The table lists the calculated mean nearest-neighbour distance and density of 9 crystals of space group P3m1 that contain platinum, obtained at the PET-MAD-S 1.6 level with UPET 0.3.1. The mean atomic mass in the table was not a result of the calculations. It followed directly from the chemical formula.

```
crystal      mean nearest-neighbour distance (Å)  density (g/cm³)  mean atomic mass (u)
Au3PtSn2Bi2                                2.809           12.584                180.17
AuPtSnBi                                   2.764           12.850                179.94
AuPt3Sn2Bi2                                2.758           13.317                179.70
AgPt                                       2.794           15.549                151.48
Pt7Si2Ge2                                  2.463           14.277                142.45
PtTeSe                                     2.608            9.184                133.88
Ta4PtSnC4                                  2.137           11.404                108.56
Ti2AlPt                                    2.693            8.230                 79.45
Al3CuPt                                    2.478            7.330                 67.91
```

No crystal in the table exceeded the density of AgPt, which came to 15.549 g/cm³, and none fell below the 7.330 g/cm³ of Al3CuPt. The density and the mean atomic mass tended to go up together in this table. A counterexample came from AgPt and Au3PtSn2Bi2: with 15.549 g/cm³ the density of AgPt was higher than the 12.584 g/cm³ of Au3PtSn2Bi2, but its mean atomic mass of 151.48 u was lower than 180.17 u. Although the atoms of Au3PtSn2Bi2 were heavier, it was the less dense of the two. They occupied 23.8 Å³ each, compared with 16.2 Å³ in AgPt, and density is mean atomic mass over volume per atom. Not all of these crystals were necessarily makeable, and calculations like these could not tell. Some existed only on paper.